Transverse speed of sound and Young's modulus across crystals that contain tellurium

For 7 crystals that contain tellurium, SevenNet-l3i5 calculations in SevenNet 0.13.0 yield the transverse speed of sound and Young's modulus shown in the table. Unlike the other columns, the mean atomic mass follows from the formula rather than from the calculations.

```
crystal              transverse speed of sound (km/s)  mean atomic mass (u)  Young's modulus (GPa)
Cd5Te2SeS2 (R3m)                                 1.62                    96                  36.75
ZnHgTeSe (Pmm2)                                  1.51                   118                  40.09
PdPtTe4 (P2_1/c)                                 1.27                   135                  40.67
Ga2CuAgTe2S2 (C2)                                1.80                    79                  45.88
Ge3Bi2Te3Se3 (C2/m)                              1.72                   114                  50.46
Pb3Te2S (P-3m1)                                  1.64                   151                  53.58
AlCuTe2 (R-3m)                                   1.87                    86                  59.46
```

The transverse speed of sound and the Young's modulus mostly increase together across the table. Cd5Te2SeS2 and PdPtTe4 go the other way. Cd5Te2SeS2 has the higher transverse speed of sound, 1.62 km/s against 1.27 km/s, and still its Young's modulus is lower, 36.75 GPa against 40.67 GPa. Pb3Te2S and Ga2CuAgTe2S2 form another counterexample. Ga2CuAgTe2S2 carries the higher transverse speed of sound of the two, 1.80 km/s to 1.64 km/s, yet Ga2CuAgTe2S2 ends up with a lower Young's modulus, 45.88 GPa versus 53.58 GPa. The mean Young's modulus is 42.43 GPa over the 3 crystals that contain selenium and 49.90 GPa over the others.